The table below lists the elastic constant C11, mean nearest-neighbour distance, density and lattice parameter c of 7 crystals of the CdI2 type, as calculated with vdW-DF-C09 in SIESTA 5.4.2.

<table>
<tr><th>crystal</th><th>C11 (GPa)</th><th>mean nearest-neighbour distance (Å)</th><th>density (g/cm³)</th><th>c (Å)</th></tr>
<tr><td>SnS2</td><td>129</td><td>2.6050</td><td>4.498</td><td>5.707</td></tr>
<tr><td>PtSe2</td><td>174</td><td>2.5443</td><td>9.518</td><td>5.033</td></tr>
<tr><td>TiS2</td><td>152</td><td>2.4143</td><td>3.413</td><td>5.553</td></tr>
<tr><td>HfS2</td><td>153</td><td>2.5362</td><td>6.303</td><td>5.723</td></tr>
<tr><td>VS2</td><td>195</td><td>2.3401</td><td>3.919</td><td>5.655</td></tr>
<tr><td>PtTe2</td><td>144</td><td>2.7210</td><td>9.964</td><td>5.292</td></tr>
<tr><td>ZrS2</td><td>143</td><td>2.5578</td><td>3.955</td><td>5.724</td></tr>
</table>

The values of elastic constant C11 are bounded by those of VS2 and SnS2, at 195 GPa and 129 GPa respectively. Where the elastic constant C11 is higher, the mean nearest-neighbour distance is usually smaller.

One departure from the trend concerns PtSe2 and TiS2. With an elastic constant C11 of 174 GPa, PtSe2 lies above TiS2 at 152 GPa, but its mean nearest-neighbour distance, 2.5443 Å, is larger than that of TiS2, 2.4143 Å. Along TiS2 152 GPa, ZrS2 143 GPa, HfS2 153 GPa, where a single element descends its group, the elastic constant C11 rises at some steps and falls at others.